Listed in the table are the maximum atomic spin moments of 17 crystals of space group R-3m, computed with LDA using the VASP code. The mean atomic mass in the table is not a calculated result. It follows directly from the chemical formula.

| crystal | mean atomic mass (u) | max. spin moment of an atom (μB) |
|---|---|---|
| VOF | 28.6 | 1.901 |
| Fe2CO | 34.9 | 1.749 |
| LaNdH6 | 36.1 | 2.943 |
| FeNi3Ag2O8 | 41.1 | 1.040 |
| ZrCrN2 | 42.8 | 1.996 |
| MnFe3 | 55.6 | 1.811 |
| FeNi | 57.3 | 1.938 |
| NaGdS2 | 61.1 | 6.766 |
| Mn2Co4SiSb | 61.9 | 2.882 |
| Mn2Co4GeSb | 67.5 | 3.049 |
| Fe3Rh | 67.6 | 2.410 |
| Fe3Pd | 68.5 | 2.561 |
| Mn2Co4SnSb | 73.3 | 3.150 |
| FeRu | 78.5 | 0.000 |
| CoRu | 80.0 | 0.000 |
| Ru6GeSn | 99.7 | 0.341 |
| DyY | 125.7 | 4.616 |

In this table the maximum atomic spin moment and the mean atomic mass show no clear relation to each other. The series Mn2Co4SiSb 2.882 μB, Mn2Co4GeSb 3.049 μB, Mn2Co4SnSb 3.150 μB shows a group trend: as the element that changes moves down its group, the maximum atomic spin moment grows step by step. Taking the mean maximum atomic spin moment of the 3 crystals that contain ruthenium gives 0.114 μB, and the same mean for all the others gives 2.772 μB.